**Distance to the site's neighbours, change in volume per atom and density of states near the Fermi level of point defects in crystals that contain tantalum**

This table covers 7 point defects in crystals that contain tantalum. Its columns give the distance to the site's neighbours, change in volume per atom and density of states near the Fermi level. The numbers come from PBE calculations run in Quantum ESPRESSO.

\begin{tabular}{lrrrrr}
\hline
crystal & crystal structure & defect & mean distance to neighbours (Å) & change in volume (\%) & DOS within 0.4 eV of the Fermi level (states/eV per atom) \\
\hline
ZrTa2Nb3N6 & Amm2 & 16.7\% O & 2.282 & 0.831 & 0.23 \\
ZrTaC2 & P4/mmm & Ti-doped, −1.6\% biaxial strain in the (001) plane, cell of 32 atoms & 2.273 & -0.127 & 0.25 \\
HfTaNb2C4 & Cmmm & 12.5\% O & 2.353 & 0.168 & 0.30 \\
TaB2 & P6/mmm & 25\% Nb & 2.445 & 0.180 & 0.33 \\
TaInSe2 & P-6m2 & 11.1\% Ga & 3.313 & -0.514 & 0.45 \\
TaCr2 & cubic Laves & 12.5\% Ti & 2.891 & -0.407 & 0.89 \\
Ta7Nb & Im-3m & Ti-doped, cell of 32 atoms & 2.873 & -0.228 & 1.35 \\
\hline
\end{tabular}

Let us start with the change in volume per atom. ZrTa2Nb3N6 with 16.7% O has the largest change in volume per atom in the table, at 0.831 %. TaInSe2 with 11.1% Ga has the smallest, at −0.514 %. There is a tendency in the table. Crystals with a larger change in volume per atom generally show a smaller distance to the site's neighbours. It holds for most crystals, but not necessarily for all. Not every crystal follows this trend. Compare TaB2 with 25% Nb with Ti-doped ZrTaC2. TaB2 with 25% Nb has the larger change in volume per atom of the two, 0.180 % against −0.127 %. Yet its distance to the site's neighbours is larger, 2.445 Å against 2.273 Å.